For 10 crystals that contain nitrogen, the mean nearest-neighbour distance and density were calculated with PBEsol. The calculations were run in VASP, and the results are collected in the table below. Unlike the other columns, the mean atomic mass comes from the formula alone.

| crystal | structure | mean nearest-neighbour distance (Å) | mean atomic mass (u) | density (g/cm³) |
|---|---|---|---|---|
| Na6PN | P-6m2 | 2.64 | 22.9 | 1.9 |
| Y3Sc4InN8 | Pmmm | 2.32 | 42.1 | 5.5 |
| Zr2Hf2C3N | I4/mmm | 2.30 | 73.7 | 10.0 |
| Ga6As3P2N | P3m1 | 2.29 | 59.9 | 5.0 |
| Hf3MoN4 | P-6m2 | 2.21 | 85.9 | 13.1 |
| Ta2VN3 | Amm2 | 2.15 | 75.8 | 12.6 |
| CsW2N6 | Fd-3m | 2.13 | 65.0 | 6.4 |
| Sc2CuGeN4 | P-6m2 | 2.01 | 35.3 | 4.9 |
| Cd2SiGeN4 | P3m1 | 1.88 | 47.7 | 6.2 |
| CsN2 | I4/mmm | 1.78 | 53.6 | 3.6 |

A higher mean atomic mass usually goes together with a higher density in this table. The tendency does not hold for Ga6As3P2N and Cd2SiGeN4: Ga6As3P2N has the higher mean atomic mass, 59.9 u against 47.7 u, but a lower density, 5.0 g/cm³ against 6.2 g/cm³. Density is the mean atomic mass divided by the volume per atom. The atoms of Ga6As3P2N are heavier than those of Cd2SiGeN4. They also take up more room, with 19.9 Å³ against 12.7 Å³. The gain in volume is larger than the gain in mass, so Ga6As3P2N is the less dense of the two. CsN2 and Y3Sc4InN8 form a second exception. CsN2 has the higher mean atomic mass of the two, at 53.6 u against 42.1 u. Its density, however, is lower than that of Y3Sc4InN8, at 3.6 g/cm³ against 5.5 g/cm³. Heavier atoms do not make CsN2 denser than Y3Sc4InN8. The atoms of CsN2 occupy more room, 24.8 Å³ per atom compared with 12.6 Å³. Because density is mean atomic mass over volume per atom, the larger volume leads to the lower density. The density ranges from 1.9 g/cm³ for Na6PN to 13.1 g/cm³ for Hf3MoN4.

Whether each of these crystals can actually be made is not shown by such calculations. Some are known only on paper.